Table of work function and density of states near the Fermi level for films with (001) faces that contain silicon

We calculated the work function and density of states near the Fermi level of 6 films with (001) faces that contain silicon with PBEsol. The calculations were run in GPAW, and the results are collected in the table below.

```
crystal             crystal structure                    film  work function (eV)  DOS within 0.2 eV of the Fermi level (states/eV per atom)
Ta2NbV2Si2Ge2(001)                  –  13 Å, V at the surface                5.07                                                        0.9
IrSi(001)                        Pnma                  12.6 Å                4.88                                                        0.4
NiSi(001)                           –  9 Å, Ni at the surface                4.79                                                        0.3
MoSiAs(001)                         –  8 Å, As at the surface                4.76                                                        0.7
Fe2Si(001)                     I4/mmm                   8.8 Å                4.68                                                        1.0
TiSiGe(001)                      P2/c                   8.6 Å                3.95                                                        0.7
```

Of the crystals listed, Fe2Si(001) has the highest density of states near the Fermi level, at 1.0 states/eV per atom, and NiSi(001) has the lowest density of states near the Fermi level, at 0.3 states/eV per atom. The work function does not follow the density of states near the Fermi level in any clear way across the crystals listed.